# Ionisation energy, minimum direct gap and electron affinity for a set of films with (10-10) faces

The table lists 8 films with (10-10) faces together with their ionisation energy, minimum direct gap and electron affinity, calculated with rSCAN in VASP. The structures used here are those obtained earlier by relaxation with PBEsol.

| crystal | crystal structure | film | ionisation energy (eV) | minimum direct gap (eV) | electron affinity (eV) |
|---|---|---|---|---|---|
| Al5GaN6(10-10) | – | 9 Å, Al at the surface | 6.14 | 3.3 | 2.8 |
| GaAs(10-10) | wurtzite | 13.8 Å | 5.16 | 1.2 | 4.0 |
| AgCl(10-10) | wurtzite | 10.9 Å | 6.72 | 1.9 | 4.8 |
| AlN(10-10) | wurtzite | 8.1 Å | 5.94 | 3.1 | 2.9 |
| YF3(10-10) | P-3m1 | 17.0 Å | 9.49 | 8.0 | 1.5 |
| Al3GaIn2N6(10-10) | – | 9 Å, In at the surface | 5.34 | 1.5 | 3.8 |
| CdSe(10-10) | wurtzite | 7.5 Å | 5.97 | 1.7 | 4.3 |
| Sc2Al3GaN6(10-10) | – | 9 Å, Sc at the surface | 4.01 | 2.4 | 1.6 |

A larger minimum direct gap goes, as a rule, with a smaller electron affinity. An exception is AgCl(10-10) compared with GaAs(10-10). Although AgCl(10-10) has the larger minimum direct gap, 1.9 eV against 1.2 eV, its electron affinity of 4.8 eV is larger than the 4.0 eV of GaAs(10-10). With respect to the minimum direct gap, the extremes are YF3(10-10) at 8.0 eV and GaAs(10-10) at 1.2 eV.